Distance to the site's neighbours and maximum atomic spin moment of antimony-doped crystals

This table holds calculated distance to the site's neighbours and maximum atomic spin moment for 9 antimony-doped crystals. The method is PBE, the program GPAW.

| crystal | crystal structure | defect | mean distance to neighbours (Å) | max. spin moment of an atom (μB) |
|---|---|---|---|---|
| SiGeO4 | I-4 | Sb-doped, cell of 30 atoms | 1.996 | 0.168 |
| Mn2CrO6 | – | Sb-doped, sheet, cell of 36 atoms | 2.011 | 2.848 |
| Si3Ge3N8 | Pm | Sb-doped, cell of 28 atoms | 2.027 | 0.158 |
| ZnSiO3 | R32 | Sb-doped, cell of 40 atoms | 2.117 | 0.199 |
| S | P3_121 | Sb-doped, cell of 27 atoms | 2.461 | 0.287 |
| SiPbB2O6 | R-3 | Sb-doped, cell of 40 atoms | 2.577 | 0.351 |
| KNaLi2Se2 | P4mm | Sb-doped, cell of 24 atoms | 2.854 | 0.248 |
| Sr2SeS | P4/mmm | Sb-doped, cell of 32 atoms | 3.198 | 0.233 |
| K2Te | Immm | Sb-doped, +1% biaxial strain in the (110) plane, cell of 24 atoms | 3.621 | 0.253 |

Across this table, distance to the site's neighbours and maximum atomic spin moment are not clearly related. Sb-doped Mn2CrO6 has the largest maximum atomic spin moment, 2.848 μB, and Sb-doped Si3Ge3N8 the smallest, 0.158 μB.